Here we turn to 13 crystals that contain nickel. Their elastic constant C33, mean nearest-neighbour distance and density, as listed in the table, come from calculations with MEAM performed in LAMMPS 22 Jul 2025. The mean atomic mass is not a calculated result. It follows directly from the chemical formula.

```
crystal	structure	C33 (GPa)	mean atomic mass (u)	mean nearest-neighbour distance (Å)	density (g/cm³)
Al5Co4Ni	P4/m	233	43	2.470	6.1
MnFe5CoNi	P4/mmm	222	56	2.473	8.0
Ni2Pd	P6_3/mmc	381	75	2.453	9.7
MnFeCoNi5	P4/mmm	254	58	2.496	8.5
MnCoNi6	P4/mmm	255	58	2.497	8.7
FeCoNi6	R-3m	371	58	2.414	8.7
Mn2FeNi	P4/mmm	196	56	2.479	7.9
MnCo3Ni	R3m	308	58	2.498	8.6
FeCo3Ni	R3m	339	58	2.495	8.6
MnCoNi6	R-3m	364	58	2.423	8.7
FeCo8Ni3	P-31m	347	59	2.496	8.8
Fe4CoNi2	R-3m	353	57	2.462	8.2
Fe2CoNi	P-6m2	341	57	2.521	8.3
```

Broadly speaking, elastic constant C33 and density move together: the crystals whose elastic constant C33 is higher mostly show a higher density. Counter to this trend, the elastic constant C33 of Fe4CoNi2 (353 GPa) is higher than that of MnCoNi6 (P4/mmm) (255 GPa), and yet the density of Fe4CoNi2 (8.2 g/cm³) is lower than that of MnCoNi6 (P4/mmm) (8.7 g/cm³). A mean elastic constant C33 of 266 GPa holds for the 6 crystals that contain manganese, and one of 338 GPa for all other entries. Within this set, Ni2Pd shows the highest elastic constant C33 and Mn2FeNi the lowest.